## Maximum atomic spin moment and gap between filled and empty levels of point defects in crystals that contain zirconium

The table lists 6 point defects in crystals that contain zirconium. For each crystal it gives the maximum atomic spin moment and gap between filled and empty levels. All values were calculated with PBEsol in Quantum ESPRESSO. A separate relaxation with PBE gave the crystal structures.

| crystal | crystal structure | defect | max. spin moment of an atom (μB) | gap between filled and empty levels (eV) |
|---|---|---|---|---|
| BaSrZr2O6 | I-42m | 16.7% N | 0.62 | 0.0 |
| ZrO2 | P4_2/mnm | N interstitial, cell of 25 atoms | 0.31 | 1.1 |
| ZrHf2N4 | Pm | F interstitial, cell of 29 atoms | 0.42 | 0.2 |
| ZrHfO4 | P-4m2 | N-doped, cell of 24 atoms | 0.50 | 0.3 |
| ZrHf3O8 | Pmm2 | Ta-doped, cell of 24 atoms | 0.34 | 0.0 |
| SrZrO3 | Pnma | 25% Na | 0.13 | 0.0 |

Knowing the gap between filled and empty levels does not help to predict the maximum atomic spin moment for these crystals.